This table lists the maximum atomic spin moment and gap between filled and empty levels of 13 point defects in crystals that contain oxygen. All values were calculated with HSEsol in the unnamed plane-wave code. All crystal structures were first relaxed with PBEsol, and the calculations were then done on those structures.

\begin{tabular}{lrrrr}
\hline
crystal & crystal structure & defect & max. spin moment of an atom (μB) & gap between filled and empty levels (eV) \\
\hline
La2TiBiO6 & R3 & Sn-doped, cell of 40 atoms & 0.1 & 1.4 \\
NiS2O8 & R3 & Cl-doped, cell of 33 atoms & 1.1 & 0.8 \\
MnCr2O4 & spinel & O vacancy (site 1 of 2), cell of 27 atoms & 4.0 & 2.5 \\
LaN3O6 & R3m & Hf-doped, cell of 50 atoms & 0.0 & 0.0 \\
ZrTiPb2O6 & Pmm2 & In-doped, cell of 40 atoms & 0.2 & 1.3 \\
K6MnO4 & P6\_3mc & Fe-doped, cell of 44 atoms & 3.9 & 0.3 \\
ScInCdO4 & R3m & middle pair of N dopants, cell of 28 atoms & 0.6 & 1.8 \\
TiNi4SiO8 & F-43m & Sb-doped, cell of 28 atoms & 1.7 & 0.5 \\
SrTiO3 & P4/mmm & 16.7\% V, +1.5\% biaxial strain in the (001) plane & 0.8 & 2.1 \\
SrSc2ZrO6 & Pmc2\_1 & Sc vacancy, cell of 39 atoms & 0.7 & 1.3 \\
SnSeO4 & Pnma & Fe-doped, cell of 24 atoms & 3.3 & 2.8 \\
La5YO9 & Cm & Li interstitial, cell of 31 atoms & 0.0 & 0.8 \\
Ni3TeO6 & R3 & Cl-doped, cell of 40 atoms & 1.7 & 0.4 \\
\hline
\end{tabular}

The maximum atomic spin moment and the gap between filled and empty levels do not follow each other in any clear way here.